Runs with PBE in Quantum ESPRESSO give the work function and density of states near the Fermi level of 11 films that contain hafnium shown below.

| crystal | crystal structure | film | work function (eV) | DOS within 0.2 eV of the Fermi level (states/eV per atom) |
|---|---|---|---|---|
| HfMoP2(010) | Imm2 | 8.6 Å | 4.51 | 0.55 |
| Hf2Nb3(010) | Fmmm | 7.4 Å | 4.44 | 1.54 |
| Hf2CoPtSi2(110) | – | 8 Å, Pt at the surface | 4.27 | 0.76 |
| HfTi2NbSi4(010) | – | 10 Å, Nb at the surface | 4.09 | 0.68 |
| Hf2TiNbSi4(100) | – | 7 Å, Nb at the surface | 3.92 | 0.67 |
| HfTaSi4(001) | – | 9 Å, Hf at the surface | 3.66 | 0.52 |
| HfTiSi4(110) | F222 | 4.3 Å | 3.62 | 0.49 |
| HfC(001) | rock salt | 4.6 Å | 3.11 | 0.12 |
| ZrHfH4(010) | C2/m | 7.0 Å | 2.93 | 0.36 |
| ZrHfCN(110) | P4/mmm | 4.6 Å | 2.59 | 0.31 |
| ScHf4N5(001) | I4/m | 9.0 Å | 2.15 | 0.31 |

As a rule, where the work function is larger, the density of states near the Fermi level is higher too. Compare HfMoP2(010) with Hf2CoPtSi2(110): the work function of HfMoP2(010) is larger at 4.51 eV (against 4.27 eV), but its density of states near the Fermi level of 0.55 states/eV per atom is lower than the 0.76 states/eV per atom of Hf2CoPtSi2(110). The density of states near the Fermi level of HfMoP2(010), 0.55 states/eV per atom, differs clearly from that of Hf2Nb3(010), 1.54 states/eV per atom, although their work functions are close (4.51 eV and 4.44 eV).